Data set on sheets that contain hafnium, with layer spacing, band gap and mean nearest-neighbour distance

The values below were calculated, not measured. They cover layer spacing, band gap and mean nearest-neighbour distance for 9 sheets that contain hafnium and were obtained with PBE+D3(BJ) in the unnamed code.

```
crystal	form	layer spacing (Å)	band gap (eV)	mean nearest-neighbour distance (Å)
HfTeSe	3 layers	6.39	0.000	2.737
ZrHfS4	2 layers	5.77	1.037	2.545
HfTeS	3 layers	6.25	0.000	2.652
Zr3HfS8	2 layers	5.75	1.013	2.549
Hf2Se3S	3 layers	6.05	0.448	2.613
ZrHfSn2S8	2 layers	5.83	1.233	2.542
Hf4Se3S5	3 layers	5.94	0.711	2.568
HfTiSe2S2	2 layers	5.88	0.000	2.501
ZrHfSnSe6	3 layers	6.13	0.000	2.685
```

Where the layer spacing was larger, the mean nearest-neighbour distance was mostly larger too. HfTiSe2S2 and Zr3HfS8 did not fit the tendency. HfTiSe2S2 had the larger layer spacing, 5.88 Å against 5.75 Å, and still the smaller mean nearest-neighbour distance, 2.501 Å against 2.549 Å. Of the crystals listed, HfTeSe had the largest mean nearest-neighbour distance, 2.737 Å, and HfTiSe2S2 the smallest mean nearest-neighbour distance, 2.501 Å.